### Calculated elastic constant C11 and Poisson's ratio of crystals of three elements

The table below gives the elastic constant C11 and Poisson's ratio for 8 crystals of three elements, all of them calculated with PET-OMAD-S in UPET 0.3.1.

| crystal | structure | C11 (GPa) | Poisson's ratio |
|---|---|---|---|
| HfTiN2 | P-6m2 | 466.8 | 0.25 |
| CaTiO3 | R-3 | 264.9 | 0.31 |
| ZnSiP2 | I-42d | 138.6 | 0.25 |
| Si2Ge3Sn | I-4m2 | 114.9 | 0.29 |
| SrPdGe3 | I4mm | 103.8 | 0.34 |
| AlAgS2 | I-42d | 90.1 | 0.38 |
| AgInTe2 | R-3m | 81.7 | 0.34 |
| Mg2TeS | R3m | 65.1 | 0.36 |

The elastic constant C11 and the Poisson's ratio broadly run against each other in this table. A higher elastic constant C11 usually comes with a lower Poisson's ratio. This does not hold for CaTiO3 and ZnSiP2. Although CaTiO3 has the higher elastic constant C11 (264.9 GPa against 138.6 GPa), its Poisson's ratio (0.31) is higher than that of ZnSiP2 (0.25).